Listed below are the Fermi velocity and volume per atom of 11 crystals of four elements, as calculated with rev-vdW-DF2 using VASP 6.6.1. Unlike the other columns, the mean atomic mass is not obtained from the calculations but from the formula of each crystal. No conclusion about the synthesis of all of these crystals can be drawn from calculations of this type, and some of them have been described only on paper.

```
crystal,structure,mean atomic mass (u),mean Fermi velocity (×10⁵ m/s),volume per atom (Å³)
CoPdSiGe,P4mm,67,3.24,13.52
GePbSeC,R3m,93,7.63,20.00
SiPbBiSb,R3m,142,9.28,31.44
GaCuTeSe,I4mm,85,6.72,20.50
ZrBeTeC,R3m,60,3.70,16.67
VInGeC,R3m,63,3.35,15.69
AlGaSbN,Pmm2,58,7.40,18.68
TiSiSnC,R3m,52,2.33,16.62
NbGeSnC,R3m,74,6.32,19.52
SnPbPF,Amm2,94,4.82,23.23
NiPtTeS,R3m,103,4.59,19.64
```

The highest Fermi velocity in the table is found for SiPbBiSb, at 9.28 ×10⁵ m/s, and the lowest for TiSiSnC, at 2.33 ×10⁵ m/s. The Fermi velocities and volumes per atom in the table are broadly correlated: crystals with a higher Fermi velocity mostly show a larger volume per atom.

Counter to this tendency, the volume per atom of AlGaSbN (18.68 Å³) is smaller than that of SnPbPF (23.23 Å³), even though the Fermi velocity of AlGaSbN is higher (7.40 ×10⁵ m/s vs 4.82 ×10⁵ m/s). Averaged over the 3 crystals that contain lead, the Fermi velocity is 7.24 ×10⁵ m/s. For the other crystals, the average is 4.71 ×10⁵ m/s.